### Computed band gaps for crystals of space group P-4m2

Below are 13 crystals of space group P-4m2. The band gaps shown for them are G0W0@PBEsol results from VASP. The atoms were not relaxed in these runs. That step had been done before, with PBEsol. One column is different. The mean atomic mass comes from the formula, not from the calculations.

```
crystal      band gap (eV)  mean atomic mass (u)
ZrHfTi2O8              4.0                  41.1
MgZnO2                 3.7                  30.4
ZrSiO4                 3.6                  30.6
ScAlGa2N4              3.4                  33.4
HfSnO4                 3.1                  60.2
ScGaN2                 3.0                  35.7
HfSnN2F2               2.7                  60.5
ZrGeO4                 2.2                  38.0
Ga3InP4                2.0                  56.0
Ga4AsP3                1.9                  55.8
InBN2                  1.7                  38.4
Ga3AlAs4               1.5                  67.0
Al2Ga2SbAs3            1.4                  67.5
```

Now compare the mean atomic mass with the band gap. Crystals whose mean atomic mass is higher mostly have a smaller band gap. This is a tendency, not a strict rule. Not every pair follows this. For HfSnO4, the mean atomic mass is 60.2 u, above the 38.4 u of InBN2. But the band gap of HfSnO4 is 3.1 eV, which is larger than the 1.7 eV of InBN2.

Likewise for ZrHfTi2O8 compared with ScAlGa2N4. The higher mean atomic mass belongs to ZrHfTi2O8, with 41.1 u against 33.4 u. Its band gap should then follow the tendency. Instead it is larger, with 4.0 eV against 3.4 eV for ScAlGa2N4. 3 of the crystals contain arsenic. Their average band gap comes to 1.6 eV. The other crystals average 2.9 eV. In the table, ZrHfTi2O8 has the largest band gap. That value is 4.0 eV. At the other end sits Al2Ga2SbAs3, with 1.4 eV.